We calculated the density of states near the Fermi level, band gap and Young's modulus of 8 crystals of four elements with PBEsol, using VASP, and the results are given below.

```
crystal     structure  DOS within 0.2 eV of the Fermi level (states/eV per atom)  band gap (eV)  Young's modulus (GPa)
Nb2WCN2          P3m1                                                        0.2           0.00                    578
Ti2NbC2N         I4mm                                                        0.3           0.00                    506
MnCr3AlGa        P4mm                                                        0.7           0.00                    297
Ba2TiTaO6      P4/mmm                                                        0.2           0.00                    275
NbAlRhRu         P4mm                                                        0.6           0.00                    247
SrHfRu4Si4       C2/m                                                        0.5           0.00                    195
YPbPS          P4/mmm                                                        0.1           0.00                    109
AlInSbN          Pmm2                                                        0.3           0.00                     71
```

In this set, the density of states near the Fermi level did not follow the Young's modulus in any recognisable pattern. For Young's modulus, the extremes were Nb2WCN2 at 578 GPa and AlInSbN at 71 GPa. Taken as a group, the 3 crystals that contain niobium averaged 444 GPa in Young's modulus, the remaining ones 189 GPa. These calculations did not show whether all of these crystals can be made, and some exist only on paper.